Results for films with (100) faces: net spin moment per atom and density of states near the Fermi level

For 13 films with (100) faces, net spin moment per atom and density of states near the Fermi level were calculated with r2SCAN in the unnamed code. The table sums up what came out. The crystal structures had been relaxed beforehand with PBE.

```json
[
  {"crystal": "Co2Si(100)", "crystal structure": "Pnma", "film": "9.8 Å", "net moment per atom (μB)": 0.7, "DOS within 0.2 eV of the Fermi level (states/eV per atom)": 0.6},
  {"crystal": "Mn4Al2BiSb(100)", "crystal structure": "–", "film": "10 Å, Bi at the surface", "net moment per atom (μB)": 1.6, "DOS within 0.2 eV of the Fermi level (states/eV per atom)": 0.6},
  {"crystal": "Ni2CuPt(100)", "crystal structure": "–", "film": "9 Å, Cu at the surface", "net moment per atom (μB)": 0.5, "DOS within 0.2 eV of the Fermi level (states/eV per atom)": 0.8},
  {"crystal": "MnFeCo5(100)", "crystal structure": "–", "film": "8 Å, Mn at the surface", "net moment per atom (μB)": 2.3, "DOS within 0.2 eV of the Fermi level (states/eV per atom)": 0.7},
  {"crystal": "Mn2SiGe(100)", "crystal structure": "P2_1", "film": "13.8 Å", "net moment per atom (μB)": 1.2, "DOS within 0.2 eV of the Fermi level (states/eV per atom)": 0.4},
  {"crystal": "NbMnGe2Sn2(100)", "crystal structure": "–", "film": "8 Å, Sn at the surface", "net moment per atom (μB)": 0.5, "DOS within 0.2 eV of the Fermi level (states/eV per atom)": 0.6},
  {"crystal": "Ni2PtRu(100)", "crystal structure": "–", "film": "9 Å, Ru at the surface", "net moment per atom (μB)": 1.0, "DOS within 0.2 eV of the Fermi level (states/eV per atom)": 1.1},
  {"crystal": "MnFe6(100)", "crystal structure": "C2/m", "film": "10.1 Å", "net moment per atom (μB)": 2.9, "DOS within 0.2 eV of the Fermi level (states/eV per atom)": 0.9},
  {"crystal": "AlFe6AsN2(100)", "crystal structure": "I-42m", "film": "7.8 Å", "net moment per atom (μB)": 1.4, "DOS within 0.2 eV of the Fermi level (states/eV per atom)": 0.6},
  {"crystal": "Mn4Al2PbSb(100)", "crystal structure": "–", "film": "10 Å, Pb at the surface", "net moment per atom (μB)": 1.6, "DOS within 0.2 eV of the Fermi level (states/eV per atom)": 0.6},
  {"crystal": "TaMn(100)", "crystal structure": "Cmmm", "film": "11.1 Å", "net moment per atom (μB)": 1.0, "DOS within 0.2 eV of the Fermi level (states/eV per atom)": 1.0},
  {"crystal": "NbMnGe2Pb2(100)", "crystal structure": "–", "film": "8 Å, Pb at the surface", "net moment per atom (μB)": 0.5, "DOS within 0.2 eV of the Fermi level (states/eV per atom)": 0.7},
  {"crystal": "FeCo(100)", "crystal structure": "Cmmm", "film": "8.5 Å", "net moment per atom (μB)": 2.4, "DOS within 0.2 eV of the Fermi level (states/eV per atom)": 0.5}
]
```

There is no obvious pattern connecting net spin moment per atom with density of states near the Fermi level in the table. Taking the 4 crystals that contain iron as one group, their mean net spin moment per atom is 2.2 μB, while the rest of the table averages 1.0 μB.